Table of gap between filled and empty levels and maximum atomic spin moment for point defects in crystals that contain magnesium

Below are gap between filled and empty levels and maximum atomic spin moment of 8 point defects in crystals that contain magnesium. All values were calculated with WC using SIESTA. Structures were relaxed beforehand with PBEsol.

| crystal | crystal structure | defect | gap between filled and empty levels (eV) | max. spin moment of an atom (μB) |
|---|---|---|---|---|
| Mg3Zn2O5 | C2/m | Au-doped, cell of 30 atoms | 0.31 | 0.45 |
| Mg2ZnCdTe4 | P3m1 | Zn vacancy, cell of 31 atoms | 0.00 | 0.00 |
| MgZn2Te3 | Imm2 | Bi-doped, cell of 30 atoms | 0.35 | 0.56 |
| MgZnO2 | P4/mmm | F interstitial, cell of 33 atoms | 0.73 | 0.65 |
| MgSnO2 | P2_1/m | Ga-doped, cell of 32 atoms | 0.52 | 0.46 |
| Mg2AlIn3O8 | R-3m | In vacancy, cell of 27 atoms | 0.00 | 0.43 |
| MgTa2O6 | Pmn2_1 | N-doped, cell of 36 atoms | 0.55 | 0.72 |
| MgTe | wurtzite | Sb-doped, cell of 36 atoms | 0.00 | 0.47 |

Where the gap between filled and empty levels is larger, the maximum atomic spin moment is usually larger too. The trend breaks for Au-doped Mg3Zn2O5 and Sb-doped MgTe. Although the gap between filled and empty levels of Au-doped Mg3Zn2O5 is larger, at 0.31 eV against 0.00 eV, its maximum atomic spin moment of 0.45 μB is smaller than the 0.47 μB of Sb-doped MgTe. Mean gap between filled and empty levels: 0.12 eV for the 3 entries that contain tellurium, 0.42 eV for the rest.